For 12 crystals of space group P-42_1m that contain oxygen, the table gives the effective hole mass and minimum direct gap as calculated with PBE. The calculations were run in CP2K.

```
crystal     hole mass (mₑ)  minimum direct gap (eV)
La2Si3N4O3           1.334                    3.401
Lu2Si3N4O3           1.561                    3.362
Sc2Si3N4O3           1.876                    2.892
HgWTeO6              1.747                    2.425
ZrTiO4               2.552                    2.390
ZrGeO4               2.021                    2.186
Y2Si3P4O3            0.866                    1.677
Ti2Sn3O10            2.599                    1.367
Y2Si3As4O3           0.594                    1.365
AlGaWO6              1.704                    1.288
VAlO4                2.544                    1.048
AlGaTeO6             1.473                    0.983
```

The smallest minimum direct gap belongs to AlGaTeO6, at 0.983 eV. The largest belongs to La2Si3N4O3, at 3.401 eV. Comparing the effective hole mass with the minimum direct gap, there is no clear relation between them for this set of crystals. For the 3 crystals that contain nitrogen, the average minimum direct gap is 3.218 eV. For all the others it is 1.637 eV. With effective hole masses of 2.552 mₑ and 2.599 mₑ, ZrTiO4 and Ti2Sn3O10 hardly differ in this respect. In minimum direct gap, though, they are clearly apart: 2.390 eV for ZrTiO4 and 1.367 eV for Ti2Sn3O10.